**Table of volume per atom and density for crystals that contain aluminium**

For 10 crystals that contain aluminium we computed the volume per atom and density at the PBE level in VASP 6.6.1. The results are given in the following table.

| crystal | volume per atom (Å³) | density (g/cm³) |
|---|---|---|
| TiAl4W (F-43m) | 15.3 | 6.1 |
| Y3Sc3AlN7 (R3m) | 12.5 | 5.0 |
| Y3Al3Ni2Pd (P-6) | 18.9 | 5.6 |
| AlGaInSb3 (Cm) | 32.2 | 5.0 |
| Y3AlN4 (P-43m) | 16.2 | 4.5 |
| MnAlInCo (Imma) | 14.4 | 7.4 |
| AlGa2BAs4 (P3m1) | 21.2 | 4.7 |
| NbAl10W (P312) | 15.9 | 4.8 |
| ScAlGaInN4 (Pm) | 13.1 | 5.0 |
| Al3In3Co2Au2 (Pm) | 18.1 | 8.6 |

The volume per atom and the density appear unrelated in this table, at least in any clear way. Mean atomic mass over volume per atom gives the density directly. In units of u and Å³, a factor of 1.6605 turns this into g/cm³. The 4 crystals that contain indium have a mean density of 6.5 g/cm³, compared with 5.1 g/cm³ for the others. Looking at the density, Al3In3Co2Au2 comes out on top with 8.6 g/cm³, and Y3AlN4 comes last with 4.5 g/cm³.

Calculations of this kind do not show whether all of these crystals can be made, and some of them exist only on paper.